Using the unnamed code with r2SCAN, we calculated the mean nearest-neighbour distance, density and minimum direct gap of 7 crystals of space group Pnma that contain silicon, and the results are collected in the table. Mean atomic mass is not a calculated result but follows from the chemical formula.

```
crystal  mean atomic mass (u)  mean nearest-neighbour distance (Å)  density (g/cm³)  minimum direct gap (eV)
SrCaSi                   51.9                               3.1127              2.8                    0.714
Ca2Si                    36.1                               3.0230              2.2                    0.533
BaSi2                    64.5                               2.7322              3.6                    1.146
Sr3SiO                   61.4                               2.6837              4.0                    0.575
AlSiP3                   29.6                               2.2589              2.8                    1.526
Ba2SiO4                  52.4                               1.9278              5.4                    5.402
MgSiO3                   20.1                               1.8343              4.1                    6.975
```

At 5.4 g/cm³, the density of Ba2SiO4 is the highest listed. Ca2Si sits at the other end with 2.2 g/cm³. Density and mean nearest-neighbour distance tend to move in opposite directions here: where the density is higher, the mean nearest-neighbour distance is usually smaller. For BaSi2 (density 3.6 g/cm³, mean nearest-neighbour distance 2.7322 Å) and AlSiP3 (density 2.8 g/cm³, mean nearest-neighbour distance 2.2589 Å), the tendency fails: the higher density belongs to BaSi2, yet its mean nearest-neighbour distance is larger. Splitting the table, the 3 crystals that contain oxygen average 4.5 g/cm³ in density, while the others average 2.9 g/cm³.